# Table of band gap and electron affinity for films with (100) faces that contain oxygen

This entry collects 8 films with (100) faces that contain oxygen. For each one I list the band gap and electron affinity, calculated in GPAW 26.7.0 at the PW91 level. The crystal structures had been relaxed with PBE before these calculations.

| crystal | crystal structure | film | band gap (eV) | electron affinity (eV) |
|---|---|---|---|---|
| SnO2(100) | Pbcn | 9.6 Å | 0.90 | 6.902 |
| TiSiO4(100) | Cmmm | 15.7 Å | 0.94 | 6.638 |
| SnSiO4(100) | P-42_1m | 9.1 Å | 1.86 | 5.601 |
| SiGeO4(100) | Cmmm | 9.2 Å | 2.32 | 5.536 |
| MgCu2O3(100) | Pmmn | 8.1 Å | 0.16 | 4.432 |
| Ta2O5(100) | Cmmm | 3.9 Å | 2.75 | 4.054 |
| ZrO2(100) | P4_2/nmc | 9.1 Å | 2.88 | 2.262 |
| HfO2(100) | P4_2/nmc | 16.2 Å | 3.66 | 2.184 |

The band gap runs from 0.16 eV for MgCu2O3(100) up to 3.66 eV for HfO2(100). Where the electron affinity is larger, the band gap is usually smaller. The rule is not strict. I note TiSiO4(100) as an exception. Against MgCu2O3(100), it has the larger electron affinity (6.638 eV against 4.432 eV), while its band gap is larger (0.94 eV against 0.16 eV).